A table of calculated lattice parameter a, transverse speed of sound and longitudinal speed of sound for crystals of space group P1 that contain antimony

Calculations with PET-OMat-S+D3(BJ) in UPET gave the lattice parameter a, transverse speed of sound and longitudinal speed of sound for 8 crystals of space group P1 that contain antimony, which are tabulated below.

```
crystal,a (Å),transverse speed of sound (km/s),longitudinal speed of sound (km/s)
Al12BiSb2As3P6,8.05,3.160,5.8
Al7Sb3As3P,7.14,3.037,5.4
Ga5SbAsP3,5.62,3.011,5.2
Ga5Sb2AsP2,5.76,2.761,4.8
Ga12BiSb2As3P6,8.05,2.682,4.7
Al5Ga3Sb7As,7.46,2.520,4.5
TaNbSb2,6.63,2.514,4.7
In7Sb3As3P,7.66,2.038,3.8
```

We found no systematic connection between the longitudinal speed of sound and the lattice parameter a here.